For 8 crystals with the zinc-blende structure, the band gap, lattice parameter a and density were calculated with r2SCAN using VASP. The results are collected in the following table.

| crystal | band gap (eV) | a (Å) | density (g/cm³) |
|---|---|---|---|
| LiI | 5.05 | 6.41 | 3.373 |
| ScAs | 1.89 | 6.10 | 3.515 |
| SiSn | 0.77 | 6.02 | 4.480 |
| SiGe | 0.78 | 5.55 | 3.905 |
| NbS | 0.00 | 5.48 | 5.045 |
| RhGe | 0.00 | 5.46 | 7.180 |
| PdSi | 0.00 | 5.41 | 5.636 |
| CoSi | 0.00 | 5.05 | 4.485 |

The band gap and the density show a broad tendency to run in opposite directions. Crystals with a larger band gap mostly have a lower density.